The table below lists the elastic constant C12, lattice parameter a and elastic constant C44 of 10 crystals with the half-Heusler structure, all calculated at the PBEsol level with SIESTA 5.4.2.

| crystal | C12 (GPa) | a (Å) | C44 (GPa) |
|---|---|---|---|
| TiPtSi | 144 | 5.8538 | 92 |
| LiMgAs | 22 | 6.1916 | 36 |
| TiPtGe | 137 | 5.9351 | 79 |
| YPdSb | 70 | 6.5270 | 52 |
| HfCoSi | 122 | 5.7310 | 39 |
| MgCdGe | 39 | 6.4007 | 24 |
| ZrPtSi | 139 | 6.0815 | 81 |
| HfPtSi | 140 | 6.0495 | 89 |
| TiInAu | 105 | 6.2544 | 57 |
| MgAuSb | 65 | 6.5065 | 38 |

In most cases, the crystal with the larger lattice parameter a of a given pair is the one with the lower elastic constant C12. The tendency does not hold for YPdSb and LiMgAs. Although the lattice parameter a of YPdSb is larger (6.5270 Å as against 6.1916 Å), its elastic constant C12 of 70 GPa is higher than the 22 GPa of LiMgAs.